For 12 nitrogen-doped crystals, change in volume per atom and distance to the site's neighbours were calculated with LDA, using CP2K 2026.2. The results are collected below.

```
crystal,crystal structure,defect,change in volume (%),mean distance to neighbours (Å)
Si7C,P-43m,"N-doped, cell of 32 atoms",-1.87,1.77
ScB2,P6/mmm,"N-doped, cell of 24 atoms",-2.12,1.77
Si4SnC5,R3m,"N-doped, cell of 40 atoms",-0.38,1.94
Si7Ge,Pm,"N-doped, cell of 32 atoms",-4.50,1.96
MoS2,P6_3/mmc,"N-doped, cell of 24 atoms",-1.38,1.99
Mo2Se3S,P3m1,"N-doped, cell of 24 atoms",-1.16,1.99
ZnSnP2,I-42d,"N-doped, cell of 32 atoms",-3.07,2.10
Si2GeSnC2,P3m1,"N-doped, cell of 24 atoms",1.08,2.16
AlIn3As2P2,Pmm2,"N-doped, cell of 32 atoms",-2.91,2.21
Sc2C,CdI2 type,"N-doped, cell of 27 atoms",-1.28,2.21
Sn3Te2Se,P-3m1,"N-doped, cell of 24 atoms",-1.52,2.83
SnTe,rock salt,"N-doped, cell of 32 atoms",-1.31,2.96
```

Averaged over the 5 crystals that contain tin, the distance to the site's neighbours is 2.40 Å. For the remaining crystals it is 1.99 Å. No consistent trend connects the distances to the site's neighbours to the changes in volume per atom in this set.